This table covers 10 crystals that contain tin. The columns give band gaps, calculated with HSE03 in the unnamed plane-wave code. The crystal structures were relaxed beforehand with rVV10, a different method. No calculation is needed for the mean atomic mass. The formula gives it.

| crystal | band gap (eV) | mean atomic mass (u) |
|---|---|---|
| PtSnS4 (P-3m1) | 1.06 | 73.67 |
| SnPbO3 (P4mm) | 1.98 | 74.78 |
| SnTeSe (P-3m1) | 0.00 | 108.43 |
| GaSn2SbTe5 (P3m1) | 0.00 | 118.54 |
| ZnSnO2 (P4mm) | 2.18 | 54.02 |
| CdSnSeS (P4/mmm) | 0.00 | 85.54 |
| PtSnTe4 (P-3m1) | 0.00 | 137.36 |
| PtSnSe4 (P-3m1) | 0.00 | 104.95 |
| Ge3SnTeSe3 (Pm) | 0.92 | 87.64 |
| Ge3SnSe3S (Pm) | 1.11 | 75.70 |

Where the band gap is larger, the mean atomic mass is mostly lower. SnPbO3 and PtSnS4 break the trend. The band gap is larger for SnPbO3 (1.98 eV) than for PtSnS4 (1.06 eV). The mean atomic mass is higher for SnPbO3 (74.78 u) than for PtSnS4 (73.67 u). For the 4 crystals that contain tellurium, the band gap averages 0.23 eV. For the remaining crystals it averages 1.06 eV. Whether all these crystals can be made is not shown by this kind of calculation. Some are known only on paper.